## Calculated distance to the site's neighbours, change in volume per atom and maximum gap near the Fermi level of point defects in crystals that contain indium

The following table gives the distance to the site's neighbours, change in volume per atom and maximum gap near the Fermi level for 8 point defects in crystals that contain indium. Every entry is the result of a PBEsol calculation performed with the unnamed code.

```
crystal,crystal structure,defect,mean distance to neighbours (Å),change in volume (%),max. gap near the Fermi level (eV)
InGaZnO4,R3m,"Si-doped, cell of 28 atoms",1.7648,-0.36,1.21
InB2N3,Cmc2_1,"Si-doped, cell of 48 atoms",1.7551,2.17,0.45
Mg2InCuS4,I-42m,"Cd-doped, cell of 32 atoms",2.5217,3.24,0.88
Zn3AlInO6,R3m,"Ga-doped, cell of 44 atoms",1.8948,0.60,1.25
AlInAsP,Pmm2,"Se-doped, cell of 32 atoms",2.6395,1.34,0.88
ScInN2,P3m1,11.1% Ti,1.9358,-1.21,1.62
ScIn2Cu3O6,C2/m,"N-doped, cell of 36 atoms",1.7803,0.14,1.18
CsRbIn2Te4,C2,"As-doped, cell of 32 atoms",2.6443,-1.79,1.14
```

The change in volume per atom gives little indication of the distance to the site's neighbours here. The two do not appear to be related in any clear way.